Each row is one of 13 crystals of two elements. The columns give electron–phonon coupling constant, Fermi velocity, c-axis product of resistivity and mean free path and c-axis phonon-limited resistivity at 300 K. Every value was calculated with PBEsol, using the unnamed plane-wave code.

\begin{tabular}{lrrrr}
\hline
crystal & electron–phonon coupling λ & mean Fermi velocity (×10⁵ m/s) & c-axis product of resistivity and mean free path (×10⁻¹⁶ Ω m²) & c-axis phonon-limited resistivity at 300 K (μΩ cm) \\
\hline
InAg2 (R-3m) & 0.38 & 11.5 & 10.0 & 7 \\
AlCu3 (I4/mmm) & 0.28 & 9.5 & 7.6 & 5 \\
Cu2Pt (CdI2 type) & 0.13 & 8.4 & 10.6 & 3 \\
VW2 (I4/mmm) & 0.19 & 7.1 & 8.9 & 4 \\
CuW (P4/mmm) & 0.59 & 5.0 & 9.6 & 23 \\
CuPt2 (CdI2 type) & 0.28 & 4.6 & 7.1 & 7 \\
CuPt3 (P-6m2) & 0.36 & 4.3 & 7.8 & 12 \\
Ta2Nb (CdI2 type) & 0.91 & 3.9 & 5.2 & 19 \\
BaSi2 (R-3m) & 0.59 & 3.8 & 25.4 & 88 \\
Ti2O (CdI2 type) & 0.27 & 3.6 & 10.5 & 14 \\
PtRh (P4/nmm) & 0.38 & 3.5 & 5.5 & 9 \\
Hf2C (CdI2 type) & 0.29 & 3.3 & 25.5 & 39 \\
TiNb2 (CdI2 type) & 1.30 & 2.8 & 6.0 & 38 \\
\hline
\end{tabular}

The c-axis phonon-limited resistivity at 300 K spans from 3 μΩ cm for Cu2Pt to 88 μΩ cm for BaSi2. The Fermi velocity and the c-axis phonon-limited resistivity at 300 K tend to move in opposite directions. Crystals with a higher Fermi velocity mostly have a lower c-axis phonon-limited resistivity at 300 K. CuW goes against this trend. Its Fermi velocity is higher than that of PtRh, 5.0 ×10⁵ m/s against 3.5 ×10⁵ m/s. Yet its c-axis phonon-limited resistivity at 300 K is higher, 23 μΩ cm against 9 μΩ cm.